Computed defect formation energy and density of states near the Fermi level of lithium interstitials in crystals that contain nitrogen

Calculations with PBEsol in VASP yield the defect formation energy and density of states near the Fermi level for 9 lithium interstitials in crystals that contain nitrogen. These values make up the table.

```
crystal    crystal structure                             defect  defect formation energy (eV)  DOS within 0.4 eV of the Fermi level (states/eV per atom)
ScN                rock salt  Li interstitial, cell of 33 atoms                         2.421                                                      0.078
YSc5N6                 P-3m1  Li interstitial, cell of 37 atoms                         2.158                                                      0.067
Al2Ga2PN3               P3m1  Li interstitial, cell of 33 atoms                         1.415                                                      0.117
Al6PN5                  P3m1  Li interstitial, cell of 37 atoms                         1.274                                                      0.140
Ga6PN5                  P3m1  Li interstitial, cell of 37 atoms                         1.163                                                      0.106
Al4PN3                  P3m1  Li interstitial, cell of 33 atoms                         1.081                                                      0.119
Ga2PN                    R3m  Li interstitial, cell of 29 atoms                         0.250                                                      0.090
MgSnN2                 P-6m2  Li interstitial, cell of 33 atoms                        -0.242                                                      0.046
In2PN                   P3m1  Li interstitial, cell of 37 atoms                        -0.825                                                      0.094
```

In these data, the defect formation energy and the density of states near the Fermi level appear unrelated. Of all crystals in the table, the Li interstitial in Al6PN5 has the highest density of states near the Fermi level, at 0.140 states/eV per atom. The lowest density of states near the Fermi level belongs to the Li interstitial in MgSnN2, at 0.046 states/eV per atom.

All defects considered here carry no charge. Their energies are given for exchange of atoms with the pure elements.